**Calculated Young's modulus and volume per atom of crystals of space group P3m1**

For 11 crystals of space group P3m1, the Young's modulus and volume per atom were calculated with SevenNet-l3i5 in SevenNet and are given in the table.

```
crystal       Young's modulus (GPa)  volume per atom (Å³)
Zr3HfV2Re6                    31.17                 17.35
Zn2Hg2TeSe2S                  39.36                 27.59
Mg4MnS5                       49.26                 22.81
In3SbAsP                      51.55                 30.87
AlCo2Ag2Sb                    53.46                 16.79
Al2GaInP4                     93.31                 22.13
AlMoN2                       160.40                 11.54
ZrNbC                        167.73                 15.83
Ta2CrWP4                     247.57                 14.90
Si7SnC8                      292.35                 11.19
TiCr4CN4                     378.55                  8.60
```

The highest Young's modulus in the table belongs to TiCr4CN4, at 378.55 GPa, and the lowest to Zr3HfV2Re6, at 31.17 GPa. In general, the volume per atom is smaller where the Young's modulus is higher.

In3SbAsP has a higher Young's modulus than Zr3HfV2Re6, 51.55 GPa against 31.17 GPa. Its volume per atom is nevertheless larger, 30.87 Å³ against 17.35 Å³. For the 3 crystals that contain carbon, the mean Young's modulus is 279.54 GPa, against 90.76 GPa for the rest. A calculated result does not prove that a crystal can be made. Some of the crystals in this set exist only on paper.